The following table contains calculated values of the change in volume per atom and substitution energy for 8 point defects in crystals that contain titanium. The calculations were carried out in MACE with MACE-MPA-0.

```
crystal     crystal structure                      defect  change in volume (%)  substitution energy (eV)
Ti2CN                  P4/mmm   B-doped, cell of 32 atoms                 0.727                      1.21
ZrTiSi4                  Amm2  Ge-doped, cell of 30 atoms                 0.488                      0.19
TiO2                 I4_1/amd  Pd-doped, cell of 30 atoms                 0.304                      8.91
HfTiN2                   Cmmm   W-doped, cell of 24 atoms                 0.080                      3.20
LiTi2O4                  Imm2   H-doped, cell of 35 atoms                -0.030                      4.83
Ti3Ir                   Pm-3n  Ni-doped, cell of 32 atoms                -0.291                      1.50
Ti8C5                    R-3m  Mn-doped, cell of 26 atoms                -0.915                      1.05
ZrTi2Pb3O9               Cmm2  Al-doped, cell of 30 atoms                -1.937                      1.98
```

In this set of crystals, the change in volume per atom shows no clear dependence on the substitution energy. The 3 crystals that contain oxygen have a mean substitution energy of 5.24 eV, the others one of 1.43 eV. Of the crystals listed, Pd-doped TiO2 has the highest substitution energy, at 8.91 eV, and Ge-doped ZrTiSi4 the lowest, at 0.19 eV.